Films with (110) faces: density of states near the Fermi level and work function

The table below covers 15 films with (110) faces and gives the density of states near the Fermi level and work function of each. LDA calculations in SIESTA supply every value. A prior relaxation with PBEsol provides the crystal structures for these calculations.

```
crystal,crystal structure,film,DOS within 0.2 eV of the Fermi level (states/eV per atom),work function (eV)
ZrN(110),rock salt,9.7 Å,0.33,2.6
Ti2N(110),I4_1/amd,4.4 Å,1.24,2.9
Ta2N(110),I4_1/amd,6.2 Å,0.83,3.5
WMoN2(110),Pmm2,5.0 Å,0.56,3.8
HfTiSi2Ge2(110),F222,8.6 Å,0.62,4.1
Ni3Sn2Bi2(110),C2/m,3.9 Å,0.71,4.2
ScVGe4(110),F222,6.5 Å,0.59,4.2
Al2CoCu(110),P4/mmm,6.1 Å,0.58,4.8
MnAlCo2(110),–,"10 Å, Al at the surface",1.01,4.8
Ni2SiGe(110),Pmm2,4.5 Å,0.41,4.9
FeCo(110),CsCl type,11.9 Å,0.73,4.9
Al2CoRu(110),P4/mmm,10.3 Å,0.86,4.9
AlPt(110),P4/mmm,13.5 Å,0.32,4.9
Al2CoIr(110),Heusler,4.1 Å,1.12,5.0
FeNi2Pt(110),Pmmm,8.4 Å,1.13,5.4
```

The work function ranges from 2.6 eV for ZrN(110) to 5.4 eV for FeNi2Pt(110). Across these crystals, the work function and the density of states near the Fermi level do not relate in any obvious pattern. The mean work function is 3.2 eV among the 4 crystals that contain nitrogen and 4.7 eV among the others.